# Films that contain phosphorus: computed band gap, surface energy and ionisation energy

The table below lists the band gap, surface energy and ionisation energy of 14 films that contain phosphorus, all calculated with PBE in GPAW.

| crystal | crystal structure | film | band gap (eV) | surface energy (J/m²) | ionisation energy (eV) |
|---|---|---|---|---|---|
| LiPS3(110) | C2/m | 16.9 Å | 1.97 | 0.036 | 6.434 |
| Li3PSe2S2(110) | Fmm2 | 11.6 Å | 2.20 | 0.295 | 5.927 |
| Al2AsP(11-20) | R3m | 9.9 Å | 0.90 | 0.783 | 5.481 |
| Al3AsP2(11-20) | P3m1 | 5.9 Å | 0.38 | 0.869 | 5.478 |
| Al3As2P(11-20) | P3m1 | 7.9 Å | 1.23 | 0.740 | 5.476 |
| In2AsP(11-20) | P3m1 | 6.4 Å | 1.17 | 0.482 | 5.330 |
| Al5As2P3(100) | Imm2 | 5.9 Å | 0.31 | 0.901 | 5.301 |
| AlBPN(11-20) | P3m1 | 7.9 Å | 1.73 | 1.230 | 5.216 |
| GaInAsP(11-20) | P3m1 | 8.3 Å | 1.45 | 0.513 | 5.194 |
| InBSbP(11-20) | P3m1 | 5.9 Å | 0.27 | 0.455 | 4.859 |
| InBPN(11-20) | R3m | 8.5 Å | 0.18 | 0.838 | 4.798 |
| CdSnBiP(11-20) | R3m | 8.9 Å | 0.48 | 0.396 | 4.689 |
| NaSrP(10-10) | P-62m | 20.0 Å | 0.62 | 0.675 | 2.686 |
| K3P(0001) | P6_3/mmc | 5.1 Å | 0.25 | 0.205 | 2.081 |

Comparing band gap with surface energy across the table reveals no clear pattern. The surface energy spans from 0.036 J/m² for LiPS3(110) up to 1.230 J/m² for AlBPN(11-20).